Change in volume per atom, maximum gap near the Fermi level and distance to the site's neighbours of bismuth-doped crystals

What the table holds is the change in volume per atom, maximum gap near the Fermi level and distance to the site's neighbours of 15 bismuth-doped crystals, and every value comes from an r2SCAN calculation run in VASP 6.6.1.

| crystal | crystal structure | defect | change in volume (%) | max. gap near the Fermi level (eV) | mean distance to neighbours (Å) |
|---|---|---|---|---|---|
| K2BaMgP2O8 | P-3m1 | Bi-doped, cell of 42 atoms | 5.015 | 3.515 | 1.97 |
| MnAl2O4 | spinel | Bi-doped, cell of 56 atoms | 2.529 | 2.918 | 2.21 |
| Zr3TiO8 | I-42m | Bi-doped, cell of 24 atoms | 2.936 | 2.338 | 2.18 |
| MgZnO2 | R-3m | Bi-doped, cell of 32 atoms | 6.560 | 2.050 | 2.34 |
| SnSiO4 | P2_1 | Bi-doped, cell of 24 atoms | 3.047 | 2.041 | 2.21 |
| MgZn2CdO4 | R3m | Bi-doped, cell of 32 atoms | 1.667 | 1.576 | 2.24 |
| SiB3 | Imma | Bi-doped, cell of 64 atoms | 2.254 | 1.331 | 2.21 |
| ZnTe | wurtzite | Bi-doped, cell of 36 atoms | 2.792 | 1.276 | 3.06 |
| ZnCdO2 | P3m1 | Bi-doped, cell of 36 atoms | 1.432 | 1.054 | 2.22 |
| MgTe | NiAs type | Bi-doped, cell of 48 atoms | 0.357 | 1.012 | 2.99 |
| Li2Cu2TeSe | P4mm | Bi-doped, cell of 24 atoms | 0.222 | 0.604 | 2.79 |
| CdAs2 | I4_122 | Bi-doped, cell of 24 atoms | 1.972 | 0.491 | 2.83 |
| Cu2HgBr4 | I-42m | Bi-doped, cell of 35 atoms | 2.394 | 0.460 | 2.81 |
| ZnSiAs2 | I-42d | Bi-doped, cell of 32 atoms | 3.366 | 0.255 | 2.74 |
| SiSn | R3m | Bi-doped, cell of 30 atoms | 1.585 | 0.243 | 2.79 |

There's a trend here: go to a larger maximum gap near the Fermi level and the distance to the site's neighbours tends to be smaller. One exception is Bi-doped ZnTe against Bi-doped ZnSiAs2: Bi-doped ZnTe has the larger maximum gap near the Fermi level (1.276 eV against 0.255 eV), yet its distance to the site's neighbours is larger, 3.06 Å against 2.74 Å. Of all the crystals here, Bi-doped ZnTe gives the largest distance to the site's neighbours, 3.06 Å, and Bi-doped K2BaMgP2O8 the smallest distance to the site's neighbours, 1.97 Å. Split the table into the 7 crystals that contain oxygen and the others, and the mean distance to the site's neighbours is 2.20 Å for the first group and 2.78 Å for the second.